Using CP2K 2026.2 with PBE, we calculated the gap between filled and empty levels and substitution energy of 14 tellurium-doped crystals, and the results are collected in the table.

```json
[
  {"crystal": "MgH2SeO5", "crystal structure": "C2/c", "defect": "Te-doped, cell of 36 atoms", "gap between filled and empty levels (eV)": 2.6, "substitution energy (eV)": 0.62},
  {"crystal": "Zn2SeS", "crystal structure": "P-4m2", "defect": "Te-doped, cell of 32 atoms", "gap between filled and empty levels (eV)": 1.3, "substitution energy (eV)": 0.94},
  {"crystal": "NbCu3Se4", "crystal structure": "P-43m", "defect": "Te-doped, cell of 32 atoms", "gap between filled and empty levels (eV)": 1.3, "substitution energy (eV)": 0.33},
  {"crystal": "GeSe", "crystal structure": "–", "defect": "Te-doped, sheet, cell of 36 atoms", "gap between filled and empty levels (eV)": 1.1, "substitution energy (eV)": 0.41},
  {"crystal": "Li4Br3Cl", "crystal structure": "Pm-3m", "defect": "Te-doped, cell of 32 atoms", "gap between filled and empty levels (eV)": 0.5, "substitution energy (eV)": 3.13},
  {"crystal": "PbS", "crystal structure": "rock salt", "defect": "Te-doped, cell of 32 atoms", "gap between filled and empty levels (eV)": 0.3, "substitution energy (eV)": 0.73},
  {"crystal": "Cs2LiCl3", "crystal structure": "Cmcm", "defect": "Te-doped, cell of 24 atoms", "gap between filled and empty levels (eV)": 0.3, "substitution energy (eV)": 3.44},
  {"crystal": "Sn2SeS3", "crystal structure": "Imm2", "defect": "Te-doped, cell of 24 atoms", "gap between filled and empty levels (eV)": 0.2, "substitution energy (eV)": 0.34},
  {"crystal": "Al4SbAs3", "crystal structure": "Pmm2", "defect": "Te-doped, cell of 32 atoms", "gap between filled and empty levels (eV)": 0.0, "substitution energy (eV)": 0.50},
  {"crystal": "Li3BrCl2", "crystal structure": "P3m1", "defect": "Te-doped, cell of 48 atoms", "gap between filled and empty levels (eV)": 0.0, "substitution energy (eV)": 3.13},
  {"crystal": "Al5As3P2", "crystal structure": "R3m", "defect": "Te-doped, cell of 30 atoms", "gap between filled and empty levels (eV)": 0.0, "substitution energy (eV)": 1.39},
  {"crystal": "InAs", "crystal structure": "zinc blende", "defect": "Te-doped, cell of 32 atoms", "gap between filled and empty levels (eV)": 0.0, "substitution energy (eV)": 0.23},
  {"crystal": "La4BiSb3", "crystal structure": "Pm-3m", "defect": "Te-doped, cell of 32 atoms", "gap between filled and empty levels (eV)": 0.0, "substitution energy (eV)": -1.34},
  {"crystal": "Al5SbAs4", "crystal structure": "I-4", "defect": "Te-doped, cell of 40 atoms", "gap between filled and empty levels (eV)": 0.0, "substitution energy (eV)": 0.37}
]
```

Te-doped Cs2LiCl3 has the highest substitution energy in the table, at 3.44 eV, and Te-doped La4BiSb3 the lowest, at -1.34 eV. Sorted by gap between filled and empty levels, the crystals fall in no recognizable order of substitution energy.